Transverse speed of sound, volume per atom and maximum zone-centre phonon frequency without LO shift of crystals that contain silicon

Below are 9 crystals that contain silicon. For each, transverse speed of sound, volume per atom and maximum zone-centre phonon frequency without LO shift were computed with MACE-MPA-0 in MACE.

```
crystal      structure  transverse speed of sound (km/s)  volume per atom (Å³)  max. phonon at Γ, no LO shift (cm⁻¹)
Ba2Si3            Imm2                               2.0                  30.3                                 417.8
SiSe2            I-42d                               2.0                  27.5                                 377.9
BaScSiGe          Amm2                               2.2                  27.2                                 246.2
HfIr2MoSi2      Pmn2_1                               2.6                  14.9                                 367.4
PtRu3Si3Ge          Pm                               3.2                  14.4                                 372.1
Ni6Ru2Si3Ge       P3m1                               1.9                  11.8                                 346.0
HfSi2SnO8        I-4m2                               3.9                  11.0                                 962.9
Mg4SiGeO8        F-43m                               5.1                  10.1                                 745.4
SnSiO4        P2_12_12                               4.5                  10.0                                 776.5
```

Where the transverse speed of sound is higher, the volume per atom is mostly smaller. Compare BaScSiGe with Ni6Ru2Si3Ge. The transverse speed of sound is 2.2 km/s for BaScSiGe and 1.9 km/s for Ni6Ru2Si3Ge. The volume per atom is 27.2 Å³ and 11.8 Å³. So BaScSiGe has the higher transverse speed of sound and yet the larger volume per atom.